# Crystals of space group Pmm2: maximum zone-centre phonon frequency without LO shift and formation energy

Below are 14 crystals of space group Pmm2. Their maximum zone-centre phonon frequency without LO shift and formation energy come from calculations with MACE-MPA-0 in MACE 0.3.16.

```
crystal,"max. phonon at Γ, no LO shift (cm⁻¹)",formation energy (eV/atom)
LiAgGeO3,805,-1.4436
Ca2ScTaO6,794,-3.2304
Ba2TiPbO6,644,-2.5060
BaSn2PbO6,622,-1.9303
Hf2Ti2CN3,571,-1.6041
ZrTi2VSi8,422,-0.5093
Zr3HfTi4Si8,373,-0.5279
HfTi2MoSi4,362,-0.4263
MnFe2Co4Ni5,249,-0.0461
FeCo2Ni4Ag,248,0.1256
AlPt2Mo,241,-0.5585
Zn3In2Ni3,201,-0.0476
CoAgAu2,168,0.2466
In2NiCuAg4,166,0.0252
```

The formation energy and the maximum zone-centre phonon frequency without LO shift tend to move in opposite directions. A crystal with a higher formation energy usually has a lower maximum zone-centre phonon frequency without LO shift. Compare HfTi2MoSi4 with AlPt2Mo. The formation energy is higher for HfTi2MoSi4 (-0.4263 eV/atom) than for AlPt2Mo (-0.5585 eV/atom). But the maximum zone-centre phonon frequency without LO shift of HfTi2MoSi4 (362 cm⁻¹) is higher than that of AlPt2Mo (241 cm⁻¹). The mean maximum zone-centre phonon frequency without LO shift is 716 cm⁻¹ for the 4 crystals that contain oxygen. It is 300 cm⁻¹ for the other crystals. Of all the crystals, LiAgGeO3 has the highest maximum zone-centre phonon frequency without LO shift (805 cm⁻¹). In2NiCuAg4 has the lowest maximum zone-centre phonon frequency without LO shift (166 cm⁻¹).